**Calculated Fermi velocity and basal-plane Drude plasma energy of crystals of space group P3m1**

The table summarizes r2SCAN results from the unnamed code for the Fermi velocity and basal-plane Drude plasma energy of 20 crystals of space group P3m1.

```
crystal   mean Fermi velocity (×10⁵ m/s)  basal-plane Drude plasma energy (eV)
AlCuPt                             7.408                                 6.728
AlCuAgIr                           7.075                                 6.571
TaNbN                              6.274                                 5.536
NiCuSn                             6.053                                 6.489
ZrMoN                              5.725                                 4.385
ZrHfCN                             5.603                                 3.732
NbVBC                              5.529                                 5.886
TaWGe                              5.472                                 4.231
GaNiCu                             5.034                                 5.578
HfMoSi                             4.025                                 4.289
TiTaSi                             3.879                                 4.991
AlRu                               3.770                                 4.553
TiMoSi                             3.444                                 3.907
NbVCO                              3.439                                 3.637
TiVCN                              3.373                                 2.534
TaWSiC                             3.362                                 3.963
TaVGe                              3.286                                 3.518
TiTaC                              2.875                                 4.315
NbVN2                              2.827                                 3.144
VMoSiC                             2.617                                 3.845
```

The highest basal-plane Drude plasma energy in the table belongs to AlCuPt (6.728 eV), and the lowest to TiVCN (2.534 eV). There is a general trend for the Fermi velocity to be higher where the basal-plane Drude plasma energy is higher. Not every crystal follows this pattern. Compare AlRu and ZrHfCN, whose basal-plane Drude plasma energy values are 4.553 eV and 3.732 eV, respectively. Although the basal-plane Drude plasma energy of AlRu is higher, its Fermi velocity (3.770 ×10⁵ m/s) is lower than that of ZrHfCN (5.603 ×10⁵ m/s). The 4 crystals that contain copper have a mean basal-plane Drude plasma energy of 6.341 eV, compared with 4.154 eV for the rest. Compare TaWGe (basal-plane Drude plasma energy 4.231 eV, Fermi velocity 5.472 ×10⁵ m/s) with TiTaC (basal-plane Drude plasma energy 4.315 eV, Fermi velocity 2.875 ×10⁵ m/s): nearly equal in basal-plane Drude plasma energy, yet clearly apart in Fermi velocity.